## Crystals with the fcc structure: Drude plasma energy and mean nearest-neighbour distance

We compute the Drude plasma energy and mean nearest-neighbour distance of 7 crystals with the fcc structure with PW91, using VASP, and collect the results in the table.

| crystal | Drude plasma energy (eV) | mean nearest-neighbour distance (Å) |
|---|---|---|
| Ca | 4.19 | 3.89 |
| Li | 6.65 | 3.06 |
| Pd | 7.02 | 2.79 |
| Pt | 8.42 | 2.81 |
| Au | 8.73 | 2.95 |
| Cu | 8.95 | 2.57 |
| Rh | 9.87 | 2.71 |

Where the mean nearest-neighbour distance is larger, the Drude plasma energy is usually lower. An exception is Au, whose mean nearest-neighbour distance of 2.95 Å is larger than that of Pd (2.79 Å), while its Drude plasma energy, 8.73 eV, is higher than that of Pd, 7.02 eV. Of all entries, Ca has the largest mean nearest-neighbour distance, at 3.89 Å, and Cu has the smallest, at 2.57 Å.